The table lists 10 crystals that contain hafnium with their mean nearest-neighbour distance and formation energy. All values were calculated with MACE-MPA-0 in MACE. Some of these crystals exist only on paper. The calculations do not show whether all of them can be made.

| crystal | structure | mean nearest-neighbour distance (Å) | formation energy (eV/atom) |
|---|---|---|---|
| HfNi2Sb | P6_3/mmc | 2.584 | -0.541 |
| HfTaGe2 | P4/mmm | 2.654 | -0.279 |
| Hf2Si3GeN8 | Pm | 1.805 | -0.969 |
| HfAg2PbO4 | P-3m1 | 2.132 | -1.447 |
| BaSrHfNbO6 | F-43m | 2.239 | -3.187 |
| Hf2Ni2Sn | P4/mbm | 2.634 | -0.562 |
| HfMoGe2 | Immm | 2.644 | -0.181 |
| HfSi4GeP8 | I-4 | 2.294 | -0.102 |
| BaLiLaHf3O9 | P3m1 | 2.141 | -3.418 |
| HfMo2N3 | P-3m1 | 2.218 | -0.640 |

HfTaGe2 has the largest mean nearest-neighbour distance in the table, 2.654 Å. Hf2Si3GeN8 has the smallest, 1.805 Å. In general, a larger mean nearest-neighbour distance goes with a higher formation energy. HfTaGe2 and HfSi4GeP8 break the tendency. With 2.654 Å, HfTaGe2 has a larger mean nearest-neighbour distance than HfSi4GeP8, which has 2.294 Å. Yet the formation energy of HfTaGe2, -0.279 eV/atom, is lower than that of HfSi4GeP8, -0.102 eV/atom. A similar mean nearest-neighbour distance does not mean a similar formation energy. BaSrHfNbO6 has 2.239 Å and HfMo2N3 has 2.218 Å, but their formation energies are -3.187 eV/atom and -0.640 eV/atom.